# Crystals of space group P4/nmm that contain germanium: calculated elastic constant C33 and shear modulus

Calculated values only: elastic constant C33 and shear modulus of 13 crystals of space group P4/nmm that contain germanium, obtained with UPET at the PET-MAD-S 1.6 level.

| crystal | C33 (GPa) | shear modulus (GPa) |
|---|---|---|
| WSiGe | 409 | 151.85 |
| TaRuGe | 391 | 95.84 |
| TiRuGe | 293 | 75.55 |
| RuSiGe | 302 | 72.77 |
| PdIrGe | 311 | 45.17 |
| ThCu2Ge2 | 171 | 37.31 |
| LiBe2Ge2 | 164 | 35.44 |
| PdMoGe | 305 | 25.10 |
| BaScGeF | 57 | 22.95 |
| TaPdGe | 317 | 19.62 |
| BaGaGeF | 52 | 18.76 |
| CaCd3Ge | 90 | 15.39 |
| LiBe2GePb | 126 | 15.32 |

Broadly, where the elastic constant C33 is higher, the shear modulus is higher too. Not every pair fits. TaPdGe has 317 GPa for the elastic constant C33 and TiRuGe has 293 GPa, but the shear modulus of TaPdGe (19.62 GPa) is lower than that of TiRuGe (75.55 GPa).

A further exception: PdMoGe has the higher elastic constant C33 (305 GPa against 171 GPa for ThCu2Ge2), but its shear modulus (25.10 GPa) is lower than the 37.31 GPa of ThCu2Ge2. Mean elastic constant C33: 329 GPa for the 3 crystals that contain ruthenium, 200 GPa for all others. Between BaGaGeF (52 GPa) and WSiGe (409 GPa) lies the whole spread of elastic constant C33 in this table.